Here are 8 crystals of space group P6_3/mmc together with their volume per atom and density. These values are calculated, not measured: the method is LDA, and the program is VASP.

| crystal | volume per atom (Å³) | density (g/cm³) |
|---|---|---|
| Cr2AlC | 10.5 | 5.63 |
| HfB | 16.4 | 9.60 |
| Ga | 17.2 | 6.74 |
| KF | 21.1 | 2.29 |
| Y | 29.9 | 4.94 |
| KCl | 35.0 | 1.77 |
| KBr | 40.5 | 2.44 |
| K | 64.6 | 1.00 |

Now compare density with volume per atom. On the whole, the crystals with a higher density are the ones whose volume per atom is smaller. Compare HfB and Cr2AlC. HfB has the higher density, 9.60 g/cm³ against 5.63 g/cm³. But its volume per atom, 16.4 Å³, is larger than the 10.5 Å³ of Cr2AlC. Why is HfB denser than Cr2AlC when its volume per atom is larger? Its mean atomic mass of 94.7 u is enough higher than the 35.7 u of Cr2AlC to outweigh the extra volume. Among the crystals, 4 contain potassium. Their density averages 1.88 g/cm³, and that of the other crystals averages 6.73 g/cm³.